## A table of effective electron mass and band gap for crystals of three elements

Here we have 7 crystals of three elements. For each one the table gives the effective electron mass and band gap. These are calculated values, from PBEsol runs in FLEUR. A note on structures. These were relaxed with LDA before the calculations here.

| crystal | structure | electron mass (mₑ) | band gap (eV) |
|---|---|---|---|
| Zn2TeSe | P3m1 | 0.102 | 0.6 |
| MgZnSe2 | R3m | 0.130 | 1.7 |
| InAlN2 | P3m1 | 0.154 | 1.0 |
| CsPbBr3 | cubic perovskite | 0.173 | 1.2 |
| ScInN2 | P3m1 | 0.209 | 1.5 |
| LaAgO2 | R-3m | 0.378 | 1.7 |
| CsCaH3 | cubic perovskite | 0.423 | 2.8 |

There is a trend here. As the effective electron mass goes up, the band gap tends to go up too. Expect some exceptions. Here is a case that breaks the rule. CsPbBr3 has an effective electron mass of 0.173 mₑ, MgZnSe2 one of 0.130 mₑ. So the effective electron mass is larger for CsPbBr3. Its band gap is 1.2 eV, though, and that is smaller than 1.7 eV for MgZnSe2.